What follows are the calculated elastic constant C13, longitudinal speed of sound and Poisson's ratio of 7 crystals of space group I-4. The method was PET-MAD-S 1.6+D3(BJ), and the program was UPET. Unlike the other columns, the mean atomic mass is not a calculated value. It is read off the formula.

```
crystal     C13 (GPa)  longitudinal speed of sound (km/s)  mean atomic mass (u)  Poisson's ratio
AlGa4P5         59.62                                6.22                  46.1             0.25
TiSnS4          20.98                                3.43                  49.1             0.24
AlGaAg2S4       56.80                                4.58                  55.1             0.36
AlGa4As5        49.74                                4.94                  68.0             0.25
AlGa4Sb5        39.24                                4.09                  91.5             0.27
GaInAg2Te4      39.56                                3.25                 113.8             0.36
GeSnTe4         19.47                                2.51                 117.0             0.25
```

Crystals with a higher longitudinal speed of sound tend to have a higher elastic constant C13 as well. Compare TiSnS4 with GaInAg2Te4. The longitudinal speed of sound is 3.43 km/s for TiSnS4 and 3.25 km/s for GaInAg2Te4. The elastic constant C13 is 20.98 GPa for TiSnS4 and 39.56 GPa for GaInAg2Te4. So TiSnS4 has the higher longitudinal speed of sound but the lower elastic constant C13. In AlGa4P5 6.22 km/s, AlGa4As5 4.94 km/s, AlGa4Sb5 4.09 km/s, a single element moves down its group. The longitudinal speed of sound drops steadily along the way. The mean longitudinal speed of sound comes to 4.96 km/s for the 4 crystals that contain aluminium. It comes to 3.06 km/s for all the others.